The following table holds calculated values of the effective electron mass and band gap for 7 crystals that contain cadmium. The calculations were done with PBEsol+U in VASP 6.6.1. All structures used here had first been relaxed with PBE.

```
crystal      structure  electron mass (mₑ)  band gap (eV)
MgZn4CdO6           Cm               0.178            0.9
Zn3Cd4Te6Se        R3m               0.060            0.4
MgZn2Cd3O6          Cm               0.129            0.4
MgCdCo4O8        F-43m               0.859            2.3
CdTiO3             R-3               1.021            3.0
Zn2CdO3         Cmc2_1               0.102            0.5
Zn5CdSeS5         P3m1               0.151            1.3
```

The effective electron mass ranges from 0.060 mₑ for Zn3Cd4Te6Se to 1.021 mₑ for CdTiO3. Where the band gap is larger, the effective electron mass is mostly larger too. This does not hold for Zn2CdO3 and MgZn2Cd3O6. The band gap of Zn2CdO3 is larger (0.5 eV against 0.4 eV), but its effective electron mass is smaller, at 0.102 mₑ against 0.129 mₑ.